Calculations with WC in GPAW gave effective hole mass and band gap for 6 crystals that contain sulfur. The results are listed below. These calculations start from structures relaxed with another method, PBE+D3(BJ).

```
crystal,structure,hole mass (mₑ),band gap (eV)
WMo3S8,P-6m2,0.714,0.726
W4TeS7,Cm,0.738,0.868
Mo4SeS7,Cm,0.746,0.686
WSeS,P-3m1,0.751,0.666
MoSeS,R3m,0.768,0.619
NbS2Cl2,C2/m,2.168,1.335
```

The band gap varies without clear relation to the effective hole mass. Split the table by whether the crystals contain selenium. The 3 that do have a mean band gap of 0.657 eV. The others have a mean of 0.976 eV.